### A survey of films with (110) faces by calculated minimum direct gap and mean nearest-neighbour distance

In what follows, 13 films with (110) faces are compared by their minimum direct gap and mean nearest-neighbour distance, all calculated with LDA in VASP 6.6.1.

| crystal | crystal structure | film | minimum direct gap (eV) | mean nearest-neighbour distance (Å) |
|---|---|---|---|---|
| ZrHfO4(110) | I4_1/a | 5.3 Å | 2.80 | 2.048 |
| Ga2SbAs(110) | – | 9 Å, As at the surface | 0.66 | 2.500 |
| CdTe(110) | zinc blende | 11.3 Å | 1.26 | 2.749 |
| PbSe(110) | rock salt | 4.4 Å | 1.67 | 2.794 |
| SnSeS(110) | I4_1md | 7.9 Å | 0.65 | 2.550 |
| Si2N2O(110) | Cmc2_1 | 14.0 Å | 3.88 | 1.652 |
| GaN(110) | zinc blende | 7.9 Å | 1.71 | 1.884 |
| In5Bi2Sb3(110) | – | 11 Å, Bi at the surface | 0.46 | 2.797 |
| Si6PN5O3(110) | – | 14 Å, P at the surface | 1.92 | 1.687 |
| CdO(110) | zinc blende | 7.1 Å | 0.57 | 2.107 |
| BP(110) | zinc blende | 9.5 Å | 1.40 | 1.914 |
| In5Sb3P2(110) | – | 11 Å, P at the surface | 0.32 | 2.657 |
| GaCuSe2(110) | I-42d | 5.9 Å | 0.88 | 2.337 |

Across the table, the mean nearest-neighbour distance is largest for In5Bi2Sb3(110) (2.797 Å) and smallest for Si2N2O(110) (1.652 Å). A larger mean nearest-neighbour distance is, for the most part, accompanied by a smaller minimum direct gap. One exception is PbSe(110): its mean nearest-neighbour distance is larger than that of CdO(110) (2.794 Å against 2.107 Å), yet its minimum direct gap, 1.67 eV, is larger than that of CdO(110), 0.57 eV.